### Minimum optical phonon frequency and elastic constant C13 of crystals that contain tungsten

For this exercise we take 8 crystals that contain tungsten and tabulate their minimum optical phonon frequency and elastic constant C13, values that were calculated with PET-OMat-S using UPET.

```
crystal	structure	min. optical phonon at Γ (cm⁻¹)	C13 (GPa)
WMoSi	P3m1	63.55	194.4
RuWO4	P-42_1m	161.88	167.6
TiWCN	P3	105.53	124.8
W6Si2Ge	P-62m	41.26	221.7
Mg4WSiO8	P3m1	52.87	62.4
WSnC2	P3m1	73.68	68.7
ZrWC2	P4/mmm	156.22	111.9
Nb5WMo4	P4/mmm	41.02	153.6
```

In this set of crystals, knowing the elastic constant C13 tells us little about the minimum optical phonon frequency.